The net spin moment per atom, band gap on the k-point mesh and formation energy given here for 10 crystals of space group P-1 that contain oxygen are computed values. They come from PBE+U calculations carried out with VASP. Zero stands for any gap under 0.1 eV. The mean atomic mass is derived from the formula of each crystal. It is not an output of the calculations.

| crystal | net moment per atom (μB) | gap on the k-point mesh (eV) | mean atomic mass (u) | formation energy (eV/atom) |
|---|---|---|---|---|
| Cs3RbFeO3 | 0.500 | 1.35 | 74 | -1.407 |
| Rb4MnO4 | 0.333 | 0.93 | 51 | -1.650 |
| Fe3Ag2TeO8 | 0.286 | 0.32 | 46 | -1.295 |
| Sr3CoRu2O9 | 0.267 | 0.39 | 45 | -2.239 |
| V3Cu2BiO8 | 0.214 | 0.59 | 44 | -1.831 |
| Mn3Cr3O8 | 0.071 | 0.89 | 32 | -2.252 |
| V2CoP4O14 | 0.048 | 1.97 | 24 | -2.555 |
| KCoP2O7 | 0.000 | 1.03 | 25 | -2.341 |
| Zn3Co2O5 | 0.000 | 1.03 | 39 | -1.474 |
| TaVSb2O8 | 0.000 | 1.62 | 50 | -2.372 |

Sorting by net spin moment per atom roughly sorts the crystals by mean atomic mass as well. Where the net spin moment per atom is larger, the mean atomic mass is usually higher. Compare V3Cu2BiO8 with TaVSb2O8. The net spin moment per atom is 0.214 μB for V3Cu2BiO8 and 0.000 μB for TaVSb2O8. The mean atomic mass, however, is 44 u for V3Cu2BiO8 and 50 u for TaVSb2O8, so that of V3Cu2BiO8 is lower.